This table brings together 11 nickel-doped crystals that contain platinum and their substitution energy and change in volume per atom. The numbers come from HSE06 calculations run in the unnamed code.

| crystal | crystal structure | defect | substitution energy (eV) | change in volume (%) |
|---|---|---|---|---|
| PtSn2 | fluorite | Ni-doped, cell of 24 atoms | 1.116 | -1.286 |
| CuPt7 | Fm-3m | Ni-doped, cell of 32 atoms | 0.154 | -0.928 |
| Pt2Si | P31m | Ni-doped, cell of 27 atoms | 0.374 | -0.917 |
| Pt2Ge | P-62m | Ni-doped, cell of 27 atoms | 0.392 | -0.853 |
| PtMo3 | Pm-3n | Ni-doped, cell of 32 atoms | 0.742 | -0.834 |
| MgPd2Pt5 | I4/mmm | Ni-doped, cell of 32 atoms | 0.521 | -0.753 |
| Nb3Pt | Pm-3n | Ni-doped, cell of 32 atoms | 1.822 | -0.666 |
| MnPt3 | Cu3Au type | Ni-doped, cell of 32 atoms | -0.106 | -0.586 |
| AlCuPt2 | P4/mmm | Ni-doped, cell of 32 atoms | 0.286 | -0.297 |
| FePt3 | P4/mmm | Ni-doped, cell of 32 atoms | 0.832 | -0.188 |
| CoPtO2 | R-3m | Ni-doped, cell of 28 atoms | 0.423 | 0.998 |

In this table, the change in volume per atom and the substitution energy show no clear relation to each other. No crystal here goes above the substitution energy of Ni-doped Nb3Pt, which is 1.822 eV, or below that of Ni-doped MnPt3, which is -0.106 eV.

These are neutral defects. The energies listed are for atoms exchanged with the pure elements.